# Table of minimum optical phonon frequency and maximum zone-centre phonon frequency without LO shift for crystals that contain gallium

In the table, 14 crystals that contain gallium are given with their minimum optical phonon frequency and maximum zone-centre phonon frequency without LO shift, which were obtained from MACE-MPA-0+D3(BJ) calculations in MACE. The mean atomic mass column is obtained from the formula alone, not from the calculations.

| crystal | structure | min. optical phonon at Γ (cm⁻¹) | mean atomic mass (u) | max. phonon at Γ, no LO shift (cm⁻¹) |
|---|---|---|---|---|
| GaAs | wurtzite | 67.71 | 72.3 | 256.0 |
| YScGaN3 | Imm2 | -157.82 | 40.9 | 567.7 |
| AlGaB2N4 | P-6m2 | -268.17 | 21.8 | 1175.5 |
| MnGa2O4 | spinel | 120.17 | 36.9 | 667.1 |
| Ga3SbAs2 | Imm2 | 61.27 | 80.1 | 255.5 |
| GaIn3Bi2As2 | P-4m2 | 34.51 | 122.7 | 208.5 |
| GaInTe2 | P-6m2 | 18.28 | 109.9 | 240.3 |
| Ga3B2SbAs4 | R3m | 32.07 | 65.2 | 481.5 |
| GaInSb2 | P3m1 | 38.66 | 107.0 | 203.6 |
| Ga2SeS | R3m | 66.02 | 62.6 | 326.0 |
| Ga2SbP | P-4m2 | 72.50 | 73.0 | 334.6 |
| YMgGaO4 | I4mm | -193.65 | 35.3 | 758.0 |
| Ga2In2TeSe3 | P3m1 | 21.18 | 91.7 | 268.5 |
| GaSe | R3m | 57.88 | 74.3 | 292.5 |

In general, the mean atomic mass is lower where the maximum zone-centre phonon frequency without LO shift is higher. This does not hold for every pair. GaSe has a higher maximum zone-centre phonon frequency without LO shift than GaAs (292.5 cm⁻¹ against 256.0 cm⁻¹), but a higher mean atomic mass (74.3 u against 72.3 u).

The maximum zone-centre phonon frequency without LO shift of AlGaB2N4, 1175.5 cm⁻¹, is the highest value in the table. At the other end, 203.6 cm⁻¹ is obtained for GaInSb2. The mean maximum zone-centre phonon frequency without LO shift is 230.2 cm⁻¹ for the 4 crystals that contain indium and 511.4 cm⁻¹ for all others. Imaginary phonon frequencies are given as negative values in this table, and their presence indicates that the structure is not stable as it stands.